Here we collect calculated maximum zone-centre phonon frequency without LO shift and Poisson's ratio for 8 crystals of space group Cmmm. The calculations used EAM and were run in LAMMPS.

```
crystal  max. phonon at Γ, no LO shift (cm⁻¹)  Poisson's ratio
ZrTa                                      195             0.34
CoNi2Pt                                   289             0.36
TaW3                                      222             0.30
Fe2CoPd                                   270             0.36
Co2NiPt                                   284             0.36
Fe2CoNi                                   297             0.35
Fe2CoPt                                   269             0.38
CoNiPt2                                   246             0.38
```

We see no clear trend connecting the maximum zone-centre phonon frequency without LO shift to the Poisson's ratio here. The series Fe2CoNi 0.35, Fe2CoPd 0.36, Fe2CoPt 0.38 replaces one element by the next one down its group each time. The Poisson's ratio goes up at each step. Of the crystals in the table, 4 contain platinum. Their mean Poisson's ratio is 0.37, while the others average 0.34.